Maximum atomic spin moment and maximum gap near the Fermi level of point defects in crystals that contain oxygen

Calculated values of maximum atomic spin moment and maximum gap near the Fermi level for 8 point defects in crystals that contain oxygen follow. Method: rVV10, program: unnamed code.

```
crystal	crystal structure	defect	max. spin moment of an atom (μB)	max. gap near the Fermi level (eV)
MnFeH4O4	P2/m	Ga-doped, cell of 40 atoms	4.16	0.331
WMo3O12	Pm	8.33% N	0.55	0.286
NiIClO8	R3	N-doped, cell of 33 atoms	1.50	0.469
CrO3	Ama2	Cl-doped, cell of 32 atoms	0.21	1.542
MoO3	Pnma	12.5% Mn	0.67	0.331
HgO	Pnma	N-doped, cell of 32 atoms	0.59	0.659
MgH2O2	P-3m1	Mg vacancy, cell of 44 atoms	0.08	4.037
CuSiO3	Pmma	25% Al	0.50	1.620
```

The maximum atomic spin moment is largest for Ga-doped MnFeH4O4 at 4.16 μB and smallest for the Mg vacancy in MgH2O2 at 0.08 μB. Crystals with a larger maximum atomic spin moment mostly have a smaller maximum gap near the Fermi level. Compare N-doped NiIClO8 with WMo3O12 with 8.33% N: maximum atomic spin moment 1.50 μB and 0.55 μB, maximum gap near the Fermi level 0.469 eV and 0.286 eV. Here the larger maximum atomic spin moment comes with the larger maximum gap near the Fermi level.